Computed longitudinal speed of sound and elastic constant C12 for a set of crystals of space group F-43m

This table summarises the longitudinal speed of sound and elastic constant C12 of 11 crystals of space group F-43m. Each value comes from an LDA calculation run in SIESTA 5.4.2.

```
crystal    longitudinal speed of sound (km/s)  C12 (GPa)
SiSn6O8                                   3.8       41.5
Li2CuPb                                   3.7       49.2
Li2CuSb                                   4.8       53.2
Li2CuSn                                   4.7       55.1
Li2CuGe                                   5.3       57.1
Li2AlPt                                   4.6       85.6
LiYCu4                                    5.0       91.6
SnSiO4                                    7.1      102.2
MgGa4CdO8                                 6.8      158.4
TiMnIrGe                                  5.9      184.6
Mn2FeSb                                   6.0      191.7
```

Of the crystals listed, SnSiO4 has the highest longitudinal speed of sound (7.1 km/s) and Li2CuPb the lowest (3.7 km/s). There is a broad tendency for a higher elastic constant C12 to go with a higher longitudinal speed of sound. Compare Li2AlPt with Li2CuSb: the former has the higher elastic constant C12, at 85.6 GPa against 53.2 GPa, but its longitudinal speed of sound of 4.6 km/s is lower than the 4.8 km/s of Li2CuSb. The mean longitudinal speed of sound is 4.7 km/s among the 6 crystals that contain lithium and 5.9 km/s among the rest.